We calculate the degree of spin polarisation near the Fermi level and maximum atomic spin moment of 16 crystals with the Heusler structure with r2SCAN in VASP 6.6.1, and the following table reports the results. All structures enter these calculations after a prior relaxation with PBE.

| crystal | degree of spin polarisation (%) | max. spin moment of an atom (μB) |
|---|---|---|
| Ni2WSb | 28.41 | 1.16 |
| Ca2NdIn | 98.19 | 3.46 |
| Cr2CoPb | 18.39 | 3.40 |
| AlFe2W | 92.51 | 0.69 |
| FeRu2Si | 72.82 | 3.21 |
| VNi2Sb | 44.26 | 2.02 |
| Sr2NdIn | 98.51 | 3.47 |
| VNi2Sn | 39.11 | 1.84 |
| TiCo2Mo | 51.53 | 1.65 |
| CoAg2Ru | 71.74 | 2.15 |
| VCo2Pb | 99.29 | 1.18 |
| CoAg2Sn | 82.44 | 1.84 |
| MgFeCo2 | 66.63 | 2.86 |
| MnNi2Sb | 14.36 | 3.92 |
| VFe2Si | 88.03 | 0.74 |
| GaFe2Co | 56.48 | 2.73 |

In this table the maximum atomic spin moment and the degree of spin polarisation near the Fermi level show no clear relation. The 4 crystals that contain nickel have a mean degree of spin polarisation near the Fermi level of 31.54 %, the others one of 74.71 %. Among these crystals, VCo2Pb has the highest degree of spin polarisation near the Fermi level, 99.29 %, and MnNi2Sb the lowest, 14.36 %. A near match in maximum atomic spin moment between Ca2NdIn (3.46 μB) and Cr2CoPb (3.40 μB) does not carry over to the degree of spin polarisation near the Fermi level, which is 98.19 % for the one and 18.39 % for the other.